Listed are 10 crystals of space group Cm that contain tin with their shear modulus and volume per atom, as calculated with PET-OMAD-S in UPET. Mean atomic mass is fixed by the formula and needs no calculation.

| crystal | shear modulus (GPa) | volume per atom (Å³) | mean atomic mass (u) |
|---|---|---|---|
| Si4GeSnC4 | 107.91 | 13.01 | 35.17 |
| SiGe2Sn3C6 | 100.92 | 13.63 | 50.13 |
| W2GeSn3 | 98.63 | 18.13 | 132.74 |
| MgAl4SnN6 | 92.57 | 11.51 | 27.92 |
| Pd8Ge4Sn3Pb | 37.60 | 17.53 | 106.58 |
| Si5GeSnPb | 31.21 | 24.02 | 67.37 |
| Si5Ge3Sn4 | 24.99 | 27.37 | 69.43 |
| Ga2CdSnSb4 | 20.66 | 31.29 | 107.20 |
| In2CdSnSb4 | 19.98 | 34.41 | 118.47 |
| Tl2CdSnSb4 | 16.97 | 35.35 | 140.87 |

In most cases the shear modulus is lower where the volume per atom is larger. The tendency does not hold for SiGe2Sn3C6 and MgAl4SnN6: the volume per atom of SiGe2Sn3C6 is larger (13.63 Å³ against 11.51 Å³), while its shear modulus is higher (100.92 GPa against 92.57 GPa). Averaged over the 3 crystals that contain cadmium, the shear modulus is 19.20 GPa, compared with 70.55 GPa for the rest. Of the crystals listed, Si4GeSnC4 has the highest shear modulus (107.91 GPa) and Tl2CdSnSb4 the lowest shear modulus (16.97 GPa). The shear modulus decreases steadily down the group: Ga2CdSnSb4 20.66 GPa, In2CdSnSb4 19.98 GPa, Tl2CdSnSb4 16.97 GPa.